## Volume per atom and density of states near the Fermi level for a set of crystals that contain sulfur

So far, 12 crystals that contain sulfur have been calculated with GFN1-xTB in tblite 0.8.0, and their volume per atom and density of states near the Fermi level are listed in the table.

| crystal | structure | volume per atom (Å³) | DOS within 0.2 eV of the Fermi level (states/eV per atom) |
|---|---|---|---|
| WMoS4 | P2/m | 17.15 | 0.463 |
| WS3 | ReO3 type | 25.44 | 0.404 |
| WS3 | Imma | 19.39 | 0.466 |
| CoMo2S4 | C2/m | 16.01 | 0.737 |
| Nb2S5 | I4/mmm | 32.55 | 0.691 |
| Nb5S4 | I4/m | 17.46 | 1.138 |
| NbMoS4 | R3m | 16.77 | 0.746 |
| LiW3S6 | P-3m1 | 15.59 | 0.473 |
| NbMoS4 | P-6m2 | 17.04 | 0.743 |
| NbMoS3 | P2_1/m | 17.18 | 0.411 |
| WS2 | CdI2 type | 16.27 | 0.373 |
| ZrW2S6 | P3m1 | 18.26 | 0.145 |

The highest density of states near the Fermi level in the table belongs to Nb5S4, at 1.138 states/eV per atom, and the lowest to ZrW2S6, at 0.145 states/eV per atom. Here, density of states near the Fermi level seems unrelated to volume per atom.